On the band gaps of crystals of space group I-4

The table below lists the band gaps of 8 crystals of space group I-4, which I calculated with LDA in SIESTA. Before these calculations, the structures had been relaxed with another method, namely r2SCAN. The column with the mean atomic mass needs no calculation, since the formula already fixes it. Calculations of this kind leave open whether each of these crystals can be made. A few exist only on paper.

| crystal | band gap (eV) | mean atomic mass (u) |
|---|---|---|
| Ni3P | 0.0 | 51.76 |
| ZnCu2GeTe4 | 0.0 | 96.94 |
| MgCu2GeTe4 | 0.0 | 91.80 |
| MgAg2SnSe4 | 0.2 | 84.33 |
| GaCuSiSe4 | 1.5 | 68.18 |
| ZnAlGaSe4 | 1.9 | 68.28 |
| ZnAlGaO4 | 2.6 | 32.30 |
| ZnAlGaS4 | 2.9 | 41.48 |

I find no consistent direction in the band gap along ZnAlGaO4 2.6 eV, ZnAlGaS4 2.9 eV, ZnAlGaSe4 1.9 eV, although one element simply moves down its group. As a rough rule, the higher the mean atomic mass, the smaller the band gap, with some exceptions. Not every pair fits. For MgAg2SnSe4 and Ni3P the mean atomic mass is 84.33 u and 51.76 u, the band gap 0.2 eV and 0.0 eV, so MgAg2SnSe4 has the larger band gap in spite of its higher mean atomic mass. Among the 4 crystals that contain gallium, the band gap averages 2.2 eV. Among the others it averages 0.1 eV.